### Computed surface energy, electron affinity and minimum direct gap for films with (010) faces

In this section I turn to 20 films with (010) faces. Their surface energy, electron affinity and minimum direct gap, as listed below, come from calculations with r2SCAN that I carried out in VASP 6.6.1.

<table>
<tr><th>crystal</th><th>crystal structure</th><th>film</th><th>surface energy (J/m²)</th><th>electron affinity (eV)</th><th>minimum direct gap (eV)</th></tr>
<tr><td>CaCl2(010)</td><td>Pnnm</td><td>16.2 Å</td><td>0.3</td><td>2.28</td><td>5.967</td></tr>
<tr><td>ZrHfO4(010)</td><td>Pc</td><td>10.5 Å</td><td>1.5</td><td>2.96</td><td>4.480</td></tr>
<tr><td>ZnWO4(010)</td><td>P2/c</td><td>11.4 Å</td><td>0.5</td><td>4.06</td><td>3.555</td></tr>
<tr><td>AlBN2(010)</td><td>Pmc2_1</td><td>5.0 Å</td><td>1.8</td><td>3.63</td><td>3.334</td></tr>
<tr><td>SiGeO4(010)</td><td>Cmmm</td><td>12.3 Å</td><td>1.3</td><td>5.09</td><td>3.068</td></tr>
<tr><td>Y2O3(010)</td><td>Pccn</td><td>18.2 Å</td><td>0.8</td><td>1.53</td><td>2.438</td></tr>
<tr><td>NbVO5(010)</td><td>Cm</td><td>5.5 Å</td><td>0.6</td><td>4.74</td><td>2.260</td></tr>
<tr><td>ScInN2(010)</td><td>Pmmn</td><td>6.9 Å</td><td>1.1</td><td>2.59</td><td>2.142</td></tr>
<tr><td>ScAlIn2N4(010)</td><td>Cm</td><td>3.4 Å</td><td>1.4</td><td>2.81</td><td>2.105</td></tr>
<tr><td>MgZn2O3(010)</td><td>Imm2</td><td>19.4 Å</td><td>1.2</td><td>4.27</td><td>2.077</td></tr>
<tr><td>TiGeO4(010)</td><td>Cmmm</td><td>13.0 Å</td><td>1.1</td><td>6.36</td><td>1.750</td></tr>
<tr><td>Li3AlGa2Se3S3(010)</td><td>Cm</td><td>16.5 Å</td><td>0.3</td><td>4.20</td><td>1.701</td></tr>
<tr><td>Al4SbAs3(010)</td><td>Cm</td><td>8.2 Å</td><td>0.7</td><td>4.13</td><td>1.610</td></tr>
<tr><td>Al2InSb3(010)</td><td>Imm2</td><td>13.3 Å</td><td>0.6</td><td>4.10</td><td>1.496</td></tr>
<tr><td>Zn2CdHg2Te5(010)</td><td>Imm2</td><td>8.9 Å</td><td>0.2</td><td>4.03</td><td>1.211</td></tr>
<tr><td>GaIn2AsP2(010)</td><td>Cc</td><td>6.2 Å</td><td>0.7</td><td>4.68</td><td>1.147</td></tr>
<tr><td>CdP2(010)</td><td>Pna2_1</td><td>11.0 Å</td><td>0.8</td><td>3.84</td><td>1.092</td></tr>
<tr><td>CdSb(010)</td><td>Pbca</td><td>12.4 Å</td><td>0.4</td><td>3.88</td><td>0.857</td></tr>
<tr><td>NaCdSb(010)</td><td>Pnma</td><td>9.4 Å</td><td>0.4</td><td>3.22</td><td>0.712</td></tr>
<tr><td>Al2GaBi3(010)</td><td>Imm2</td><td>13.5 Å</td><td>0.5</td><td>4.07</td><td>0.416</td></tr>
</table>

The electron affinity ranges from 1.53 eV for Y2O3(010) to 6.36 eV for TiGeO4(010). The minimum direct gap gives little indication of the electron affinity here. The two do not appear to be related in any clear way. The mean electron affinity is 3.01 eV for the 3 crystals that contain nitrogen and 3.97 eV for all the others.